## Table of elastic constant C13, elastic constant C33 and band gap for crystals that contain oxygen

The following data cover 8 crystals that contain oxygen. Their elastic constant C13, elastic constant C33 and band gap were calculated with r2SCAN, using the unnamed code.

<table>
<tr><th>crystal</th><th>C13 (GPa)</th><th>C33 (GPa)</th><th>band gap (eV)</th></tr>
<tr><td>BaSrGe2O6 (P4/mmm)</td><td>119.5</td><td>300</td><td>0.430</td></tr>
<tr><td>InCuO2 (P6_3/mmc)</td><td>109.7</td><td>350</td><td>0.668</td></tr>
<tr><td>GeSnO2 (P4mm)</td><td>8.8</td><td>33</td><td>0.980</td></tr>
<tr><td>ScInCu2O4 (P-3m1)</td><td>108.2</td><td>374</td><td>1.056</td></tr>
<tr><td>BaSr2CaSb2O (I4mm)</td><td>21.9</td><td>46</td><td>1.268</td></tr>
<tr><td>Li2NbSbO6 (R-3)</td><td>109.8</td><td>290</td><td>3.427</td></tr>
<tr><td>GeO2 (I-42d)</td><td>24.0</td><td>53</td><td>4.561</td></tr>
<tr><td>ScAl2GaO6 (R3)</td><td>123.2</td><td>369</td><td>5.301</td></tr>
</table>

Of the crystals listed, ScAl2GaO6 has the highest elastic constant C13 (123.2 GPa) and GeSnO2 the lowest elastic constant C13 (8.8 GPa). Crystals with a higher elastic constant C13 tend to have a higher elastic constant C33 as well. Compare BaSrGe2O6 with ScInCu2O4: the elastic constant C13 is 119.5 GPa for BaSrGe2O6 and 108.2 GPa for ScInCu2O4, so higher for BaSrGe2O6, whereas the elastic constant C33 of BaSrGe2O6, 300 GPa, is lower than that of ScInCu2O4, 374 GPa. For the 3 crystals that contain germanium, the elastic constant C13 averages 50.8 GPa. The remaining entries average 94.6 GPa.